**Crystals of space group P3m1: minimum direct gaps**

For 17 crystals of space group P3m1, the minimum direct gaps were calculated with LDA, using SIESTA 5.4.2, and are listed in the table. These calculations start from structures that had already been relaxed with r2SCAN. The column for mean atomic mass needs no calculation, since the formula determines it.

| crystal | minimum direct gap (eV) | mean atomic mass (u) |
|---|---|---|
| Sc5In3N8 | 0.90 | 42.58 |
| Zn2HgS3 | 0.39 | 71.25 |
| GeC | 3.21 | 42.32 |
| Ga5In3N8 | 0.32 | 50.32 |
| GaB2As3 | 0.74 | 52.68 |
| Zn5SnTe6 | 0.93 | 100.93 |
| Sc4AlBN6 | 2.48 | 25.14 |
| Zr2HfPb3O9 | 2.99 | 75.10 |
| Zn2Pb2SeS3 | 1.11 | 90.04 |
| Cd3Se2S | 0.50 | 87.87 |
| Zn2Cd2SeS3 | 1.15 | 66.34 |
| Zn5PbTe6 | 1.08 | 108.31 |
| SiC | 3.08 | 20.05 |
| Zn5PbS6 | 1.02 | 60.54 |
| Zn5PbSe6 | 1.08 | 83.99 |
| Sc4InBN6 | 1.05 | 32.46 |
| AlGa3In2N6 | 0.67 | 45.82 |

Among these crystals, GeC has the largest minimum direct gap (3.21 eV) and Ga5In3N8 the smallest (0.32 eV). No clear trend links the mean atomic mass to the minimum direct gap in the data shown.